# Computed defect formation energy and outward shift of the neighbours for tin vacancies

We calculated the defect formation energy and outward shift of the neighbours of 20 tin vacancies with PET-MAD-S 1.6, using UPET, and collected the results in the table.

| crystal | crystal structure | defect | defect formation energy (eV) | mean outward shift of neighbours (Å) |
|---|---|---|---|---|
| Pt3Sn4 | R-3m | Sn vacancy (7-fold site), cell of 27 atoms | 1.2 | -0.05 |
| KAu4Sn2 | I4/mcm | Sn vacancy, cell of 27 atoms | 1.3 | -0.02 |
| TaSnS2 | P6_3/mmc | Sn vacancy, cell of 31 atoms | 0.7 | -0.01 |
| ZnAg6Sn | Pmm2 | Sn vacancy, cell of 31 atoms | 1.0 | -0.07 |
| Ge7Sn | Pmm2 | Sn vacancy, cell of 31 atoms | 2.3 | -0.46 |
| Ge3Sn | R3m | Sn vacancy, cell of 27 atoms | 2.4 | -0.50 |
| SnP | rock salt | Sn vacancy, cell of 31 atoms | 1.6 | 0.14 |
| CuAuSn2 | P3m1 | Sn vacancy (site 2 of 6), cell of 35 atoms | 1.0 | 0.01 |
| SiSn | Imm2 | Sn vacancy (site 1 of 3), cell of 29 atoms | 1.4 | -0.80 |
| Si5Ge7Sn2 | Imm2 | Sn vacancy, cell of 27 atoms | 2.5 | -0.46 |
| Ca3SnO | Pm-3m | Sn vacancy, cell of 34 atoms | 4.0 | 0.03 |
| Zr6AlSn | Pm-3 | Sn vacancy, cell of 31 atoms | 4.0 | -0.01 |
| Nb3Sn | Pm-3n | Sn vacancy, cell of 31 atoms | 4.3 | -0.07 |
| GeSnTeSe | R3m | Sn vacancy, cell of 27 atoms | 0.5 | 0.21 |
| CuAg11Sn4 | Fmm2 | Sn vacancy (site 1 of 2), cell of 31 atoms | 1.0 | -0.06 |
| ZrSnTe | P4/nmm | Sn vacancy, cell of 23 atoms | 1.0 | -0.06 |
| Ge5Sn3 | P3m1 | Sn vacancy (next to 3 Ge and 1 Sn), cell of 31 atoms | 0.7 | -0.70 |
| SiGeSn2 | P3m1 | Sn vacancy (next to 1 Ge and 3 Si), −0.75% biaxial strain in the (0001) plane, cell of 35 atoms | 2.2 | -0.76 |
| GeSnSeS | R3m | Sn vacancy, cell of 27 atoms | 0.5 | 0.15 |
| TaSn2SeS5 | – | Sn vacancy, sheet, cell of 35 atoms | 2.6 | 0.13 |

Compare the outward shift of the neighbours and defect formation energy columns: no clear pattern links them. The defect energies are for neutral defects, with atoms exchanged with the pure elements.